## A table of density, elastic constant C13 and band gap for crystals that contain silver

In this example, SIESTA and LDA were used to calculate the density, elastic constant C13 and band gap for 11 crystals that contain silver, and the results are collected in the table below.

| crystal | structure | density (g/cm³) | C13 (GPa) | band gap (eV) |
|---|---|---|---|---|
| AgGaS2 | I-42d | 4.860 | 68 | 1.1 |
| NaAgSe | P4/nmm | 5.296 | 40 | 0.2 |
| CuAgBr2 | P3m1 | 5.706 | 49 | 0.7 |
| AgI | wurtzite | 5.956 | 35 | 1.4 |
| YAgO2 | R-3m | 6.015 | 91 | 2.6 |
| CuAgI2 | P3m1 | 6.076 | 39 | 1.3 |
| AgPO3 | R-3 | 6.099 | 83 | 1.4 |
| LiTaNbAgO6 | R3 | 7.250 | 111 | 1.9 |
| InAgO2 | R-3m | 7.367 | 102 | 0.3 |
| ZrAg | P4/nmm | 8.755 | 113 | 0.0 |
| InAgAu3 | P3m1 | 13.916 | 98 | 0.0 |

Next, compare density and elastic constant C13. In this table, a higher density usually goes along with a higher elastic constant C13. Not every pair follows it. Compare AgI and AgGaS2: the density of AgI is 5.956 g/cm³, that of AgGaS2 is 4.860 g/cm³, but for the elastic constant C13 we find 35 GPa for AgI and 68 GPa for AgGaS2, so the elastic constant C13 of AgI is lower.